The table below holds Fermi velocity and mean nearest-neighbour distance for 13 elemental crystals. All values were calculated with optB88-vdW using VASP.

| crystal | mean Fermi velocity (×10⁵ m/s) | mean nearest-neighbour distance (Å) |
|---|---|---|
| Pt (hcp) | 3.60 | 2.77 |
| Cu (hcp) | 9.88 | 2.57 |
| Co (I4/mmm) | 3.43 | 2.43 |
| Cu (I4/mmm) | 10.99 | 2.50 |
| Sb (hcp) | 10.28 | 3.34 |
| Hf (hcp) | 3.90 | 3.12 |
| Nb (fcc) | 5.00 | 2.99 |
| Ca (fcc) | 3.33 | 3.85 |
| Mo (fcc) | 5.44 | 2.83 |
| Y (hcp) | 2.61 | 3.50 |
| Au (I4/mmm) | 13.71 | 2.89 |
| Ag (fcc) | 14.07 | 2.92 |
| Ni (I4/mmm) | 3.18 | 2.43 |

Checked Fermi velocity against mean nearest-neighbour distance: no clear connection in these data.